Crystals that contain niobium: formation energy and volume per atom

The table lists the formation energy and volume per atom of 16 crystals that contain niobium. All values were calculated with r2SCAN+D3(BJ) in the unnamed code.

| crystal | structure | formation energy (eV/atom) | volume per atom (Å³) |
|---|---|---|---|
| TiTaNb2N4 | P3m1 | -1.5059 | 10.245 |
| LuNbO4 | I4_1/a | -3.4542 | 11.756 |
| Na2TaNbO6 | R3 | -2.8220 | 12.604 |
| Hf2TiNbN2 | Amm2 | -1.3292 | 13.981 |
| Nb2SO3 | Pm | -2.1134 | 14.851 |
| TaNb3S8 | P-3m1 | -1.2601 | 19.369 |
| NbWSeS3 | Cm | -1.0458 | 19.404 |
| Nb2SeS3 | P3m1 | -1.2018 | 20.235 |
| NbIr2BiS8 | Pmn2_1 | -0.6569 | 20.573 |
| Nb3SnS8 | P-3m1 | -1.0180 | 20.913 |
| Nb3ReSe8 | Cm | -0.8837 | 21.482 |
| NbWTe2S2 | P-6m2 | -0.6769 | 22.134 |
| NbW3Te4S4 | Pm | -0.5474 | 22.535 |
| NbBr2O | C2 | -1.9013 | 22.957 |
| NbSnSeS3 | Cm | -0.8129 | 23.063 |
| NbPS4 | I-4 | -0.5010 | 24.387 |

Among these crystals, the formation energy of NbPS4 is highest, at -0.5010 eV/atom. The formation energy of LuNbO4 is lowest, at -3.4542 eV/atom. As a rule of thumb, a larger volume per atom comes with a higher formation energy in this table. Some crystals do not follow it. NbBr2O is an exception. Its volume per atom is larger than that of NbWSeS3 (22.957 Å³ against 19.404 Å³). Yet its formation energy is lower: -1.9013 eV/atom against -1.0458 eV/atom. Mean formation energy: -2.5727 eV/atom for the 4 crystals that contain oxygen, -0.9533 eV/atom for the others. A similar volume per atom does not mean a similar formation energy. NbW3Te4S4 and NbBr2O have 22.535 Å³ and 22.957 Å³, but -0.5474 eV/atom and -1.9013 eV/atom. These calculations do not show whether all of these crystals can be made. Some exist only on paper.